For this exercise, 12 films that contain copper were calculated with BLYP in SIESTA, and the table gives their density of states near the Fermi level and work function. Before these calculations, the structures were relaxed with a different method, PBEsol.

```
crystal,crystal structure,film,DOS within 0.2 eV of the Fermi level (states/eV per atom),work function (eV)
Cu2Ag3(0001),–,"12 Å, Cu at the surface",0.32,4.1
Al2CuRu(110),P4/mmm,6.4 Å,0.40,4.2
MgAl2Cu(001),Cmcm,7.0 Å,0.41,3.4
Cu2AgSn(001),Cmcm,4.4 Å,0.51,4.0
CoCuSi4(11-20),R-3m,5.8 Å,0.52,4.5
Al5Cu3Ru2(110),C2/m,4.0 Å,0.56,3.9
NiCuTeSe(11-20),R3m,5.5 Å,0.58,3.9
CuPt(10-10),R-3m,5.4 Å,0.73,4.8
CoCu3(110),Pmmm,6.1 Å,0.82,4.5
TiCu2Au(110),P4/mmm,4.5 Å,0.91,3.8
NiCu(11-20),R-3m,7.4 Å,0.99,4.0
NiCu2Pt(010),Cm,5.3 Å,1.00,4.2
```

The work function ranges from 3.4 eV for MgAl2Cu(001) up to 4.8 eV for CuPt(10-10). Knowing the work function of a crystal here tells us little about its density of states near the Fermi level.